Results for crystals that contain manganese: shear modulus, longitudinal speed of sound and formation energy

Calculated shear modulus, longitudinal speed of sound and formation energy for 9 crystals that contain manganese are given in the table. The calculations used PET-OMat-S as implemented in UPET 0.3.1.

```
crystal   structure  shear modulus (GPa)  longitudinal speed of sound (km/s)  formation energy (eV/atom)
LaMnPb2      I4/mmm                 24.2                                2.95                     −0.2044
MnNi2Pt        R-3m                 70.0                                4.57                     −0.0217
Zr3HfMn8       P3m1                 34.3                                4.67                     −0.2571
MnPBr        Pca2_1                 41.6                                4.99                     −0.2051
MnFeCoNi       Pmmn                 52.6                                5.20                      0.0439
MnFeCo2       I-4m2                101.3                                5.49                      0.0355
MnFe6Ge      P4/mmm                 67.8                                5.56                     −0.0225
MnFe4Co3         Pm                 85.0                                5.75                      0.0026
MnFe      CsCl type                 80.5                                6.29                      0.0778
```

On the whole, the shear modulus follows the formation energy: where the formation energy is higher, the shear modulus is usually higher too. This does not hold for MnFeCoNi and MnNi2Pt. Although the formation energy of MnFeCoNi is higher (0.0439 eV/atom compared with −0.0217 eV/atom), its shear modulus is lower (52.6 GPa compared with 70.0 GPa). For the 5 crystals that contain iron, the shear modulus averages 77.4 GPa. The remaining crystals average 42.5 GPa.